Below: density of states near the Fermi level, maximum shift of a host atom, defect formation energy and outward shift of the neighbours for 14 germanium vacancies, as calculated with PBEsol in the unnamed plane-wave code.

| crystal | crystal structure | defect | DOS within 0.4 eV of the Fermi level (states/eV per atom) | max. shift of a host atom (Å) | defect formation energy (eV) | mean outward shift of neighbours (Å) |
|---|---|---|---|---|---|---|
| Si2Ge7Sn5 | R3m | Ge vacancy (site 4 of 7), cell of 41 atoms | 0.22 | 0.649 | 0.7 | -0.5 |
| Ge2Sn3C | P3m1 | Ge vacancy (site 2 of 2), cell of 23 atoms | 0.32 | 0.498 | 0.7 | -0.4 |
| PdPt3Si3Ge | Pm | Ge vacancy, cell of 31 atoms | 0.25 | 0.161 | 0.9 | 0.0 |
| Pt2SiGe | Pmc2_1 | Ge vacancy, cell of 31 atoms | 0.25 | 0.187 | 1.0 | -0.1 |
| PdPtSiGe | Pmc2_1 | Ge vacancy, cell of 31 atoms | 0.26 | 0.118 | 1.1 | 0.0 |
| WGe2 | I4/mmm | Ge vacancy, cell of 47 atoms | 0.31 | 0.377 | 1.2 | -0.1 |
| Si5Ge3C2 | Cm | Ge vacancy (site 2 of 3), cell of 29 atoms | 0.19 | 0.558 | 1.5 | -0.4 |
| TaGe2 | P6_222 | Ge vacancy, cell of 26 atoms | 0.33 | 0.228 | 1.5 | -0.1 |
| PdGe | Pnma | Ge vacancy, cell of 31 atoms | 0.30 | 0.107 | 1.6 | 0.0 |
| TiWSiGe | Pmm2 | Ge vacancy (next to 2 Ge, 4 Si, 4 Ti and 2 W), cell of 31 atoms | 0.54 | 0.136 | 2.4 | -0.1 |
| NiPdGe | P4/nmm | Ge vacancy, cell of 23 atoms | 0.41 | 0.066 | 2.8 | -0.1 |
| Ti3Co3SiGe2 | P-6 | Ge vacancy (next to 3 Co and 6 Ti), cell of 26 atoms | 0.70 | 0.253 | 3.2 | -0.1 |
| Zr2V2SiGe | P4mm | Ge vacancy, cell of 23 atoms | 0.72 | 0.038 | 4.3 | 0.0 |
| Ag2GeO3 | Pmmn | Ge vacancy, cell of 23 atoms | 0.43 | 0.489 | 6.9 | 0.3 |

In most cases, a crystal with a higher density of states near the Fermi level also showed a higher defect formation energy. One case ran the other way: the Ge vacancy in Ge2Sn3C, with the higher density of states near the Fermi level (0.32 states/eV per atom against 0.19 states/eV per atom for the Ge vacancy in Si5Ge3C2), had a defect formation energy of 0.7 eV, lower than the 1.5 eV of the Ge vacancy in Si5Ge3C2.